## Crystals that contain aluminium and their calculated formation energy and electron mean free path at 300 K

These 8 crystals that contain aluminium are listed with their formation energy and electron mean free path at 300 K, which we calculated with r2SCAN in the unnamed plane-wave code. Mean atomic mass is read off the composition, so it is not a result of the runs.

```
crystal,structure,formation energy (eV/atom),electron mean free path at 300 K (nm),mean atomic mass (u)
AlMo3,Pm-3n,-0.2595,7.1,78.7
NbAl5,R-3c,-0.2677,18.1,38.0
Nb2Al3Pt,P6_3/mmc,-0.7728,16.9,77.0
AlCu7,Fm-3m,-0.0943,24.7,59.0
Ta2Al3Pt,P6_3/mmc,-0.6995,12.7,106.3
AlIr7,Fm-3m,-0.2435,7.8,171.6
Al3NiAg,P3m1,-0.3101,26.1,49.5
TiAlAg2,P4mm,-0.1465,8.3,72.6
```

Al3NiAg has the longest electron mean free path at 300 K in the table, 26.1 nm, while AlMo3 has the shortest, 7.1 nm. A longer electron mean free path at 300 K usually comes with a lower mean atomic mass here, with some exceptions. Compare Nb2Al3Pt and TiAlAg2. The electron mean free path at 300 K of Nb2Al3Pt is longer (16.9 nm against 8.3 nm), but its mean atomic mass is higher (77.0 u against 72.6 u).